# Notes on point defects in crystals that contain sulfur: distance to the site's neighbours, change in volume per atom and maximum gap near the Fermi level

We consider 6 point defects in crystals that contain sulfur. Their distance to the site's neighbours, change in volume per atom and maximum gap near the Fermi level were computed in VASP 6.6.1 at the rSCAN level and are listed below.

```
crystal    crystal structure                                                               defect  mean distance to neighbours (Å)  change in volume (%)  max. gap near the Fermi level (eV)
Li4SeS                  R-3m                                                               25% As                            2.595                  2.78                                2.10
ZnS              zinc blende                                                             12.5% Br                            2.797                  4.53                                2.06
CdS                      R3m                                                              14.3% N                            2.355                 -5.08                                0.21
Li2S            antifluorite                                           Cd-doped, cell of 48 atoms                            2.716                  2.95                                3.07
Mg2ZnCdS4              I-42m  Sb-doped, +1.2% biaxial strain in the (001) plane, cell of 32 atoms                            2.748                  3.32                                1.60
K2SnAs2S6                P-3                                                             16.7% Cl                            2.892                  7.36                                1.00
```

The change in volume per atom reaches its maximum for K2SnAs2S6 with 16.7% Cl and its minimum for CdS with 14.3% N. The two values are 7.36 % and -5.08 %. The distance to the site's neighbours and the change in volume per atom put these crystals in one and the same order.